Computed electron affinity and ionisation energy of films that contain bismuth

Calculations with PBEsol, performed in CP2K, yield the electron affinity and ionisation energy of the 7 films that contain bismuth listed below. The geometries on which these values rest were obtained by relaxation with PBE.

```json
[
  {"crystal": "LiBiO3(11-20)", "crystal structure": "R-3c", "film": "8.2 Å", "electron affinity (eV)": 7.3, "ionisation energy (eV)": 7.401},
  {"crystal": "LuYBiAs(11-20)", "crystal structure": "R3m", "film": "4.2 Å", "electron affinity (eV)": 3.7, "ionisation energy (eV)": 4.362},
  {"crystal": "Ga2InBiAs2(11-20)", "crystal structure": "P3m1", "film": "8.6 Å", "electron affinity (eV)": 3.9, "ionisation energy (eV)": 4.445},
  {"crystal": "AgBiO2(110)", "crystal structure": "Pmc2_1", "film": "10.6 Å", "electron affinity (eV)": 2.9, "ionisation energy (eV)": 4.339},
  {"crystal": "NaBiSeS(100)", "crystal structure": "Pmn2_1", "film": "8.4 Å", "electron affinity (eV)": 3.9, "ionisation energy (eV)": 4.471},
  {"crystal": "RbBiO2(001)", "crystal structure": "C2/c", "film": "12.6 Å", "electron affinity (eV)": 2.4, "ionisation energy (eV)": 4.340},
  {"crystal": "InBiO3(100)", "crystal structure": "Pnma", "film": "6.1 Å", "electron affinity (eV)": 4.0, "ionisation energy (eV)": 5.742}
]
```

A higher ionisation energy goes, as a rule, with a larger electron affinity. Of RbBiO2(001) and AgBiO2(110), it is RbBiO2(001) that has the higher ionisation energy (4.340 eV, against 4.339 eV for AgBiO2(110)). Its electron affinity, however, is smaller: 2.4 eV against 2.9 eV.